**A table of Young's modulus, bulk modulus, density and linear thermal expansion coefficient at 300 K for crystals of space group Cmcm**

The following table gives 12 crystals of space group Cmcm together with their Young's modulus, bulk modulus, density and linear thermal expansion coefficient at 300 K, as obtained from PET-OMAD-S calculations run in UPET.

| crystal | Young's modulus (GPa) | bulk modulus (GPa) | density (g/cm³) | linear thermal expansion at 300 K (×10⁻⁶/K) |
|---|---|---|---|---|
| BaPb | 28.98 | 22 | 7.12 | 27.0 |
| BaSn | 30.94 | 26 | 5.57 | 16.2 |
| Mg2Cd | 45.77 | 43 | 4.27 | 29.7 |
| CaGe | 84.17 | 48 | 3.90 | 17.7 |
| Al2Cu | 89.91 | 97 | 4.60 | 22.3 |
| SrCaZnN2 | 96.46 | 75 | 4.28 | 14.1 |
| Si | 109.72 | 78 | 2.16 | 1.2 |
| HfNi | 128.51 | 146 | 12.50 | 9.6 |
| YSi | 148.59 | 88 | 4.61 | 9.1 |
| HfAl | 198.70 | 112 | 9.20 | 10.7 |
| NiB | 294.29 | 271 | 7.35 | 8.0 |
| AlWB | 364.66 | 221 | 10.67 | 6.7 |

Of all the crystals in the table, Mg2Cd has the largest linear thermal expansion coefficient at 300 K, at 29.7 ×10⁻⁶/K, and Si the smallest linear thermal expansion coefficient at 300 K, at 1.2 ×10⁻⁶/K. A larger linear thermal expansion coefficient at 300 K and a lower Young's modulus tend to go together in these crystals, even if not every crystal fits the pattern. HfAl and Si are an example that does not fit. Although the linear thermal expansion coefficient at 300 K of HfAl is larger (10.7 ×10⁻⁶/K, versus 1.2 ×10⁻⁶/K for Si), its Young's modulus is higher (198.70 GPa, versus 109.72 GPa). Comparing Al2Cu with BaSn gives another counterexample. The linear thermal expansion coefficient at 300 K of Al2Cu, at 22.3 ×10⁻⁶/K, is larger than the 16.2 ×10⁻⁶/K of BaSn, whereas its Young's modulus, at 89.91 GPa, is higher than the 30.94 GPa found for BaSn.